### Computed shear modulus and elastic constant C13 for crystals that contain gallium

The shear modulus and elastic constant C13 below are computed values. We got them with PET-OMat-S in UPET 0.3.1, for 17 crystals that contain gallium. Everything is calculated except the mean atomic mass. That one you read off the formula.

| crystal | shear modulus (GPa) | C13 (GPa) | mean atomic mass (u) |
|---|---|---|---|
| Ga3In4N7 (R3m) | 67.55 | 70.0 | 55 |
| Ga2InP3 (P3m1) | 39.87 | 34.8 | 58 |
| AlGa4Sb5 (I-4) | 30.06 | 32.6 | 91 |
| SrGaNO2 (P4/mmm) | 37.07 | 72.9 | 41 |
| Al2Ga3As2P3 (R3m) | 44.27 | 33.0 | 51 |
| GaIn2BBi4 (P3m1) | 13.64 | 25.1 | 143 |
| Ga3BiSbP (P3m1) | 25.73 | 22.9 | 95 |
| GaCo3SnS2 (R-3m) | 64.44 | 55.5 | 61 |
| VGaGeC (R3m) | 24.08 | 83.6 | 51 |
| Ca2GaAgSe4 (I-42m) | 6.77 | 33.9 | 72 |
| Sc2AlGaN4 (R3m) | 123.69 | 82.6 | 30 |
| Ga4InSb3As2 (R3m) | 28.33 | 22.4 | 91 |
| GaIn5N6 (P31m) | 61.26 | 73.0 | 61 |
| Ga2In3P5 (R3m) | 35.73 | 32.7 | 64 |
| YGaIn3N5 (R3m) | 39.86 | 80.5 | 57 |
| AlGa2BSb4 (R3m) | 30.21 | 28.3 | 83 |
| GaIn4Sb4As (R-3m) | 14.28 | 43.6 | 109 |

Which crystal has the highest elastic constant C13? That's VGaGeC, at 83.6 GPa. The lowest belongs to Ga4InSb3As2, at 22.4 GPa. Put the elastic constant C13 next to the mean atomic mass. Mostly, when one goes up, the other goes down.

The trend isn't perfect. Compare GaIn5N6 with Al2Ga3As2P3. Elastic constant C13: 73.0 GPa and 33.0 GPa. Mean atomic mass: 61 u and 51 u. So GaIn5N6 has the higher elastic constant C13, but its mean atomic mass is higher. Put GaIn4Sb4As and Ga2In3P5 side by side as well. Elastic constant C13: 43.6 GPa for GaIn4Sb4As, 32.7 GPa for Ga2In3P5. So GaIn4Sb4As is the one with the higher elastic constant C13. Mean atomic mass: 109 u for GaIn4Sb4As, 64 u for Ga2In3P5. Here the mean atomic mass of GaIn4Sb4As is the higher one. Average the elastic constant C13 over the 5 crystals that contain nitrogen. You get 75.8 GPa. Over the rest, 37.4 GPa.